**Mean nearest-neighbour distance, effective hole mass and minimum direct gap for a set of crystals of space group R-3m**

Calculations with r2SCAN in the unnamed plane-wave code have given us the mean nearest-neighbour distance, effective hole mass and minimum direct gap of 8 crystals of space group R-3m, which are set out in the table below.

| crystal | mean nearest-neighbour distance (Å) | hole mass (mₑ) | minimum direct gap (eV) |
|---|---|---|---|
| RbKSn2O3 | 2.3231 | 0.24 | 1.4 |
| NaBiO2 | 2.4423 | 2.54 | 1.9 |
| Sc3InN4 | 2.2573 | 0.41 | 2.0 |
| YScIn2N4 | 2.3273 | 0.63 | 2.4 |
| ScAgO2 | 2.0856 | 0.72 | 3.3 |
| Zr4HfO10 | 2.1974 | 0.72 | 4.2 |
| Sr3P2O8 | 1.7589 | 2.10 | 6.6 |
| LiAlO2 | 1.9562 | 1.74 | 7.6 |

As the minimum direct gap becomes larger, the mean nearest-neighbour distance generally becomes smaller, though a few crystals may depart from this pattern. This tendency does not hold everywhere. NaBiO2 has a larger minimum direct gap than RbKSn2O3 (1.9 eV against 1.4 eV), yet its mean nearest-neighbour distance of 2.4423 Å is larger than the 2.3231 Å of RbKSn2O3.